**Comparing net spin moments per atom among crystals that contain cadmium**

Here we look at 8 crystals that contain cadmium. Their net spin moments per atom, as listed below, are results of calculations with PBEsol, performed in GPAW 26.7.0. The column of mean atomic masses requires no calculation of this kind, since it is determined by the formula alone.

```
crystal,structure,mean atomic mass (u),net moment per atom (μB)
VCdO3,Cmcm,42.3,0.20
MnIn2CdCl6,R3,61.0,0.50
MgMnCdO3,P3m1,39.9,0.81
CdCo3O4,Pm,44.2,1.10
MnCdO2,P3m1,49.8,1.22
MnCdS2,P3m1,57.9,1.25
MnCdSe2,P3m1,81.3,1.25
MnCdTe2,P3m1,105.6,1.25
```

Broadly speaking, the net spin moment per atom increases with the mean atomic mass in this set, so that a higher mean atomic mass generally means a larger net spin moment per atom. Not every crystal fits this picture. For MnIn2CdCl6 the mean atomic mass is 61.0 u, which is higher than the 44.2 u of CdCo3O4, but for CdCo3O4 the net spin moment per atom is 1.10 μB, and that of MnIn2CdCl6, 0.50 μB, is smaller.